### Computed change in volume per atom, substitution energy and distance to the site's neighbours for a set of point defects in crystals that contain selenium

The following table lists 8 point defects in crystals that contain selenium together with their change in volume per atom, substitution energy and distance to the site's neighbours, values that were obtained from MACE-MPA-0+D3(BJ) calculations carried out in MACE 0.3.16.

\begin{tabular}{lrrrrr}
\hline
crystal & crystal structure & defect & change in volume (\%) & substitution energy (eV) & mean distance to neighbours (Å) \\
\hline
HfSnSe4 & P-3m1 & Te-doped, cell of 24 atoms & 1.22 & 0.81 & 2.889 \\
HfSeS & P-3m1 & Zr-doped, cell of 36 atoms & 0.11 & 0.08 & 2.674 \\
Al2Se2BrCl & Pmm2 & Te-doped, −1.2\% biaxial strain in the (001) plane, cell of 24 atoms & 2.66 & 2.20 & 2.582 \\
WSe2 & P6\_3/mmc & As-doped, cell of 24 atoms & 0.19 & 1.07 & 2.543 \\
WSeS & P-6m2 & As-doped, cell of 36 atoms & 0.76 & 1.88 & 2.534 \\
W2Te2SeS & P3m1 & As-doped, cell of 24 atoms & 0.75 & 1.41 & 2.529 \\
In2CdSe4 & P-42m & S-doped, cell of 28 atoms & -0.74 & -0.14 & 2.525 \\
In5AgSe4S4 & P-42m & Zr-doped, cell of 28 atoms & 0.23 & -1.50 & 2.503 \\
\hline
\end{tabular}

Within this set, Te-doped Al2Se2BrCl has the highest substitution energy, at 2.20 eV, whereas Zr-doped In5AgSe4S4 has the lowest substitution energy, at -1.50 eV. In most cases, a crystal whose change in volume per atom is larger than that of another also has the higher substitution energy of the two, though some pairs depart from this pattern. An exception can be seen in Te-doped HfSnSe4 compared with As-doped W2Te2SeS, since Te-doped HfSnSe4 has a larger change in volume per atom (1.22 % as opposed to 0.75 %) but a lower substitution energy (0.81 eV as opposed to 1.41 eV).

The defects considered here are neutral, and their energies refer to atoms exchanged with the pure elements.